## Mean nearest-neighbour distance and density of crystals of three elements

The mean nearest-neighbour distance and density of 10 crystals of three elements were computed with PBEsol in the unnamed plane-wave code. The table collects the results. The mean atomic mass needs no calculation. It follows from the formula.

| crystal | structure | mean nearest-neighbour distance (Å) | mean atomic mass (u) | density (g/cm³) |
|---|---|---|---|---|
| TlPbI3 | Cmcm | 3.233 | 158.5 | 6.6 |
| SrMg2Ag | P4/mmm | 3.052 | 61.0 | 4.0 |
| Cd5Te2Se3 | R3m | 2.666 | 105.4 | 5.7 |
| Ca2InN | Cmcm | 2.494 | 52.2 | 4.1 |
| Zn5Te3S2 | R3m | 2.442 | 77.4 | 5.3 |
| OsAsS | P2_1/c | 2.342 | 99.1 | 10.2 |
| Y2Sc4O9 | R3 | 2.091 | 33.4 | 4.7 |
| InCo3C | Pm-3m | 2.046 | 60.7 | 9.3 |
| Co8B3C | C2/m | 1.907 | 43.0 | 7.9 |
| V3Ga3N8 | P-6 | 1.789 | 33.9 | 4.4 |

There is a tendency for the mean nearest-neighbour distance to increase with the mean atomic mass. For OsAsS and SrMg2Ag the order is not as expected. OsAsS has a higher mean atomic mass (99.1 u against 61.0 u) and a smaller mean nearest-neighbour distance (2.342 Å against 3.052 Å). At 3.233 Å, the mean nearest-neighbour distance of TlPbI3 is the largest in the set. The mean nearest-neighbour distance of V3Ga3N8 is the smallest, at 1.789 Å. The mean atomic mass of SrMg2Ag (61.0 u) is close to that of InCo3C (60.7 u). The mean nearest-neighbour distance, however, is 3.052 Å for SrMg2Ag and 2.046 Å for InCo3C.